**Volume per atom, maximum atomic spin moment and lattice parameter c for crystals of space group Pbam that contain antimony**

The table below lists the volume per atom, maximum atomic spin moment and lattice parameter c of 7 crystals of space group Pbam that contain antimony, all calculated with PBE in VASP 6.6.1.

| crystal | volume per atom (Å³) | max. spin moment of an atom (μB) | c (Å) |
|---|---|---|---|
| Ca5Fe2Sb6 | 28.8 | 2.8 | 4.371 |
| Ca5Ni2Sb6 | 28.2 | 0.0 | 4.315 |
| Ca5Mn2Sb6 | 29.4 | 3.7 | 4.458 |
| Ba3Mn4Bi6Sb2 | 32.0 | 3.5 | 4.122 |
| Ga2NiRh4Sb | 14.8 | 0.0 | 4.039 |
| Ba2Ca3Co2Sb6 | 31.2 | 1.1 | 4.502 |
| Ca5Cr2Sb6 | 29.3 | 3.2 | 4.551 |

The largest volume per atom in the table is that of Ba3Mn4Bi6Sb2, at 32.0 Å³. At the other end stands Ga2NiRh4Sb, with 14.8 Å³. Crystals with a larger maximum atomic spin moment mostly have a larger volume per atom as well. A case that runs against it is Ca5Cr2Sb6, whose maximum atomic spin moment of 3.2 μB exceeds the 1.1 μB of Ba2Ca3Co2Sb6, while its volume per atom of 29.3 Å³ is smaller than the value for Ba2Ca3Co2Sb6, 31.2 Å³.